## Point defects in crystals that contain tellurium compared by change in volume per atom and distance to the site's neighbours

Calculations with MACE-MPA-0 in MACE provide the change in volume per atom and distance to the site's neighbours of the 19 point defects in crystals that contain tellurium shown in the table below.

```
crystal      crystal structure                      defect  change in volume (%)  mean distance to neighbours (Å)
GaInTe2                   R-3m                      25% As                  -7.0                           2.8035
Ca3TeC                   Pm-3m                    12.5% As                  -1.4                           3.4723
Ge2SnTeSe2                P3m1  In-doped, cell of 24 atoms                  -0.8                           2.9160
KLiTe                   P4/nmm  Sr-doped, cell of 24 atoms                  -0.7                           3.4705
BaTe                 CsCl type  As-doped, cell of 32 atoms                  -0.6                           3.5666
Cd6Te2Se3S                P3m1                    5.56% Ga                  -0.6                           2.6067
ZnTe               zinc blende  Ge-doped, cell of 32 atoms                  -0.4                           2.5022
TaTe4                   P4/mcc   W-doped, cell of 40 atoms                  -0.4                           2.8481
Cd3Te2Se                  P3m1  As-doped, cell of 36 atoms                  -0.2                           2.6588
Bi2TeO2                 I4/mmm  Sb-doped, cell of 25 atoms                  -0.1                           3.7481
Zn4Cd2Te3S3                 Cm  In-doped, cell of 36 atoms                  -0.1                           2.6627
MgZnCd4Te6                  Cm  In-doped, cell of 36 atoms                   0.2                           2.8797
GeTe                       R3m  Cd-doped, cell of 32 atoms                   0.3                           3.1045
ZnCd6Te7                    Cm                    8.33% In                   0.5                           2.8802
Sn3Te2Se                 P-3m1   S-doped, cell of 24 atoms                   0.7                           3.0291
CdTe               zinc blende                    12.5% Nb                   0.8                           2.7904
Hg4TeS3                  P-43m   I-doped, cell of 32 atoms                   1.2                           3.0513
TlCu2Te2                I4/mmm  Mn-doped, cell of 25 atoms                   1.2                           2.7989
MnTe2                     Pa-3                    12.5% Bi                   2.0                           2.8609
```

In these data, knowledge of the change in volume per atom gives little indication of the distance to the site's neighbours. A mean distance to the site's neighbours of 2.7464 Å is found for the 6 crystals that contain cadmium, as against 3.0902 Å for the rest of the table.